A comparison of defect formation energy and density of states near the Fermi level among point defects in crystals that contain silver

The following table summarises calculated defect formation energy and density of states near the Fermi level for 18 point defects in crystals that contain silver, obtained with PBEsol in VASP 6.6.1.

```
crystal      crystal structure                                                                  defect  defect formation energy (eV)  DOS within 0.4 eV of the Fermi level (states/eV per atom)
Ag3Au5                  I4/mmm                    Au vacancy (next to 6 Ag and 6 Au), cell of 31 atoms                           0.9                                                      0.268
AlCoAg                    I4mm                                            Al vacancy, cell of 26 atoms                           2.5                                                      0.710
SrAg4SbAs                  R3m                              Ag vacancy (6-fold site), cell of 27 atoms                           0.3                                                      0.176
Cu3Ag2Se4                P-43m                       Cu-on-Ag antisite (site 2 of 2), cell of 36 atoms                          -0.6                                                      0.636
LiGaAg2                Heusler                                            Ga vacancy, cell of 31 atoms                           1.5                                                      0.276
NaAg2              cubic Laves                                        N interstitial, cell of 25 atoms                           2.6                                                      0.280
AgIrSi2                 Pmn2_1                                       Si interstitial, cell of 33 atoms                           1.3                                                      0.295
AgAu2Pt3                  Amm2                              Au vacancy (site 1 of 2), cell of 35 atoms                           0.8                                                      0.578
CoCuAg2                     Cm       Co-on-Ag antisite (next to 7 Ag, 3 Co and 2 Cu), cell of 24 atoms                           0.3                                                      0.946
Ag3Ir3W4Mo2                 Pm  Ag-on-Ir antisite (next to 2 Ag, 2 Ir, 4 Mo and 4 W), cell of 24 atoms                           1.9                                                      0.647
AgW3                Cu3Au type                                      W-on-Ag antisite, cell of 32 atoms                           2.2                                                      0.665
Ag7Au                     Pmm2                                            Au vacancy, cell of 31 atoms                           1.0                                                      0.273
Al3Ag                     Cmmm             Ag-on-Al antisite (next to 4 Ag and 8 Al), cell of 32 atoms                          -0.2                                                      0.356
Ti3Ag                 P6_3/mmc                                       Ti interstitial, cell of 25 atoms                           0.7                                                      1.256
NiAg2Sn                 P4/nmm                             Ag vacancy (13-fold site), cell of 31 atoms                           0.6                                                      0.484
Al3CoAg2                  P3m1       Co-on-Ag antisite (next to 6 Ag, 3 Al and 3 Co), cell of 24 atoms                           0.2                                                      0.646
Al2CuAg                   Pmmm                                            Ag vacancy, cell of 31 atoms                           0.3                                                      0.306
Ag3Au                    P-6m2                     Au-on-Ag antisite (next to 12 Ag), cell of 36 atoms                          -0.1                                                      0.310
```

No clear relation between the defect formation energy and the density of states near the Fermi level is apparent in this table. Averaged over the 3 crystals that contain cobalt, the density of states near the Fermi level is 0.767 states/eV per atom, compared with 0.454 states/eV per atom for the others. All defects considered here are neutral. Their energies are given for atoms exchanged with the pure elements.